### Table of maximum atomic spin moment and band gap for crystals that contain chromium

This table covers 8 crystals that contain chromium. Their maximum atomic spin moment and band gap were obtained from calculations with rSCAN in GPAW 26.7.0. The geometries used here come from an earlier relaxation with PBE. The mean atomic mass is given by the composition alone and requires no calculation of the crystal.

<table>
<tr><th>crystal</th><th>structure</th><th>mean atomic mass (u)</th><th>max. spin moment of an atom (μB)</th><th>band gap (eV)</th></tr>
<tr><td>K6CrIrF12</td><td>R-3m</td><td>35</td><td>2.7</td><td>2.93</td></tr>
<tr><td>K6CrRhF12</td><td>R-3m</td><td>31</td><td>2.7</td><td>2.69</td></tr>
<tr><td>CrFe3O6</td><td>R3</td><td>32</td><td>3.9</td><td>0.92</td></tr>
<tr><td>Cr2F5</td><td>C2/c</td><td>28</td><td>3.5</td><td>0.64</td></tr>
<tr><td>Cr4InCuS8</td><td>F-43m</td><td>46</td><td>2.8</td><td>0.36</td></tr>
<tr><td>Hf2CrN3</td><td>P-3m1</td><td>75</td><td>2.3</td><td>0.00</td></tr>
<tr><td>TiCr2Ge6</td><td>C222</td><td>65</td><td>2.2</td><td>0.00</td></tr>
<tr><td>Cr2AsP</td><td>P-6m2</td><td>52</td><td>2.6</td><td>0.00</td></tr>
</table>

As the mean atomic mass increases, the maximum atomic spin moment tends to decrease. Cr4InCuS8 has a higher mean atomic mass than K6CrRhF12 (46 u against 31 u), yet its maximum atomic spin moment is larger, at 2.8 μB against 2.7 μB. The maximum atomic spin moment is largest for CrFe3O6, with 3.9 μB, and smallest for TiCr2Ge6, with 2.2 μB.